For 10 crystals of three elements, the band gaps were calculated with PBE+D3. The calculations were run in CP2K, and the results are collected in the table below. Before these calculations, all structures were relaxed with PBE. The mean atomic mass requires no calculation of the crystal. It is fixed by the composition.

```
crystal          structure  band gap (eV)  mean atomic mass (u)
Mg3N2O8             P2_1/c           4.97                  17.6
AlPO4                 P2_1           5.39                  20.3
SnCO4                  I-4           2.75                  32.5
GeSn3O8                 P3           2.09                  46.4
BaSr3Si8               R32           0.00                  52.1
Ba3SrSi8               R32           0.00                  60.4
RbCdCl3   cubic perovskite           1.75                  60.8
GaInP2                 R3m           0.50                  61.6
Cd5SeS4                R3m           0.66                  76.9
In2SbP                Pmm2           0.00                  95.6
```

A higher mean atomic mass usually goes together with a smaller band gap in this table. The tendency does not hold for Cd5SeS4 and BaSr3Si8: Cd5SeS4 has the higher mean atomic mass, 76.9 u against 52.1 u, but a larger band gap, 0.66 eV against 0.00 eV. The mean band gap is 3.80 eV for the 4 crystals that contain oxygen. It is 0.48 eV for all other crystals in the table.